# Computed band gap and effective hole mass for crystals of space group I4/m

The table lists the band gap and effective hole mass of 6 crystals of space group I4/m. All values were calculated with r2SCAN in the unnamed plane-wave code. The crystal structures were relaxed beforehand with PBE.

| crystal | band gap (eV) | hole mass (mₑ) |
|---|---|---|
| Sr2ZrHfO6 | 4.378 | 2.31 |
| PbTiO3 | 2.754 | 1.19 |
| Ca2TaBiO6 | 2.883 | 0.49 |
| TaSn2SbO6 | 0.819 | 0.39 |
| Ca2TaSbO6 | 1.900 | 0.38 |
| Sr2TaSbO6 | 2.079 | 0.37 |

There is a clear tendency here. Where the effective hole mass is larger, the band gap is usually larger too. TaSn2SbO6 and Sr2TaSbO6 run the other way. The effective hole mass of TaSn2SbO6, at 0.39 mₑ, is larger than the 0.37 mₑ of Sr2TaSbO6, yet the band gap of TaSn2SbO6 is smaller, at 0.819 eV against 2.079 eV. Of all entries, Sr2ZrHfO6 has the largest band gap (4.378 eV) and TaSn2SbO6 the smallest band gap (0.819 eV).